A table of crystals of space group Imma that contain silicon and their band gap, volume per atom and density

Here are 7 crystals of space group Imma that contain silicon with their band gap, volume per atom and density. None of these numbers were measured. They come from PBE calculations run in the unnamed code. One column needs no calculation. The mean atomic mass comes straight from the formula.

```
crystal  band gap (eV)  volume per atom (Å³)  density (g/cm³)  mean atomic mass (u)
Si2Ge3             0.3                  22.4              4.1                 54.81
Si                 0.6                  20.5              2.3                 28.09
SiSe3              0.0                  24.4              4.5                 66.25
SiC2               0.0                  10.6              2.7                 17.37
SiO2               5.4                  19.0              1.7                 20.03
Si2Ge              0.5                  21.4              3.3                 42.93
Si2Sn              0.0                  24.8              3.9                 58.29
```

In most cases, the crystal with the higher density has the smaller band gap. Si2Ge3 and SiC2 go against the trend. The density is 4.1 g/cm³ for Si2Ge3 and 2.7 g/cm³ for SiC2. But the band gap is 0.3 eV for Si2Ge3 and 0.0 eV for SiC2, so it is larger for Si2Ge3.